The table below covers 8 crystals of three elements. Its columns give the effective electron mass and band gap. None of these values was measured. They come from LDA calculations in ABINIT. Before these calculations, the structures had been relaxed with rev-vdW-DF2.

| crystal | electron mass (mₑ) | band gap (eV) |
|---|---|---|
| WMo3O8 (P-6m2) | 0.644 | 0.49 |
| MgSnS2 (P4mm) | 0.346 | 0.59 |
| WMoTe4 (P-6m2) | 0.460 | 0.73 |
| InPO3 (R3m) | 0.170 | 0.81 |
| WMo3S8 (P-6m2) | 0.604 | 0.81 |
| AgPO3 (R3m) | 0.427 | 1.05 |
| BaSnO2 (P4/nmm) | 0.879 | 1.63 |
| NaPO3 (R3m) | 0.579 | 2.63 |

In this table, the effective electron mass and the band gap show no clear relation. Of all crystals here, BaSnO2 has the largest effective electron mass: 0.879 mₑ. InPO3 has the smallest effective electron mass: 0.170 mₑ.